# The minimum direct gaps of crystals that contain carbon as calculated

Calculations with PBEsol in VASP supply the minimum direct gaps of 11 crystals that contain carbon, and the table collects the results. It should be kept in mind that the geometries come from a prior relaxation with PBE. Unlike the other columns, the mean atomic mass is not computed from the calculations. It is fixed by the formula alone.

| crystal | mean atomic mass (u) | minimum direct gap (eV) |
|---|---|---|
| MgCO3 (Pnma) | 16.9 | 4.523 |
| GeC2O6 (C2) | 21.4 | 4.441 |
| SiC (wurtzite) | 20.0 | 3.813 |
| NaLiC2 (C2/c) | 13.5 | 3.416 |
| Si4GeC5 (P3m1) | 24.5 | 2.769 |
| GeC (wurtzite) | 42.3 | 2.719 |
| Si4SnC5 (P3m1) | 29.1 | 2.315 |
| HfSi5C6 (P3m1) | 32.6 | 1.244 |
| SnC (wurtzite) | 65.4 | 0.808 |
| SnC (P6_3mc) | 65.4 | 0.663 |
| SiGe2Pb3C6 (P31m) | 72.3 | 0.358 |

MgCO3 stands out with a minimum direct gap of 4.523 eV, the largest in the table, while the minimum direct gap of SiGe2Pb3C6, at 0.358 eV, is the smallest. If we order the crystals by minimum direct gap, we see that those with a larger minimum direct gap mostly have a lower mean atomic mass, though not in every case. A counterexample is provided by GeC2O6, whose minimum direct gap of 4.441 eV is larger than the 3.416 eV of NaLiC2, while its mean atomic mass (21.4 u) is nevertheless higher than the 13.5 u of NaLiC2.